## Results for crystals of three elements: shear moduli

The table below lists the shear moduli of 10 crystals of three elements, as calculated with MACE-MPA-0+D3(BJ) in MACE. Unlike the other columns, the mean atomic mass comes from the formula of each crystal rather than from the calculations.

```json
[
  {"crystal": "GaTlS2", "structure": "P3m1", "mean atomic mass (u)": 84.6, "shear modulus (GPa)": 16.50},
  {"crystal": "Ca3MgSi2", "structure": "Pn-3m", "mean atomic mass (u)": 33.5, "shear modulus (GPa)": 22.96},
  {"crystal": "ZrSnS4", "structure": "Imma", "mean atomic mass (u)": 56.4, "shear modulus (GPa)": 24.80},
  {"crystal": "Hg3SeS2", "structure": "C2", "mean atomic mass (u)": 124.1, "shear modulus (GPa)": 13.53},
  {"crystal": "SrCaO2", "structure": "R-3m", "mean atomic mass (u)": 39.9, "shear modulus (GPa)": 68.60},
  {"crystal": "TiNiSn", "structure": "half-Heusler", "mean atomic mass (u)": 75.1, "shear modulus (GPa)": 55.12},
  {"crystal": "Sb4Te3S3", "structure": "P2/m", "mean atomic mass (u)": 96.6, "shear modulus (GPa)": 14.29},
  {"crystal": "PtSnS4", "structure": "P3m1", "mean atomic mass (u)": 73.7, "shear modulus (GPa)": 22.75},
  {"crystal": "Ti3VO8", "structure": "Cm", "mean atomic mass (u)": 26.9, "shear modulus (GPa)": 54.47},
  {"crystal": "Cd4HgTe5", "structure": "Cm", "mean atomic mass (u)": 128.8, "shear modulus (GPa)": 11.11}
]
```

Across the table, crystals with a higher mean atomic mass mostly have a lower shear modulus, although the link is not strict. The comparison between TiNiSn and Ca3MgSi2 departs from this pattern, since TiNiSn has the higher mean atomic mass, 75.1 u against 33.5 u, while its shear modulus is higher, 55.12 GPa against 22.96 GPa.

Another case that does not follow the tendency involves SrCaO2 and Ti3VO8. The mean atomic mass of SrCaO2 is higher (39.9 u against 26.9 u), but its shear modulus of 68.60 GPa is higher than that of Ti3VO8, which is 54.47 GPa. A similar mean atomic mass, 75.1 u for TiNiSn and 73.7 u for PtSnS4, does not lead to a similar shear modulus here: the values are 55.12 GPa and 22.75 GPa.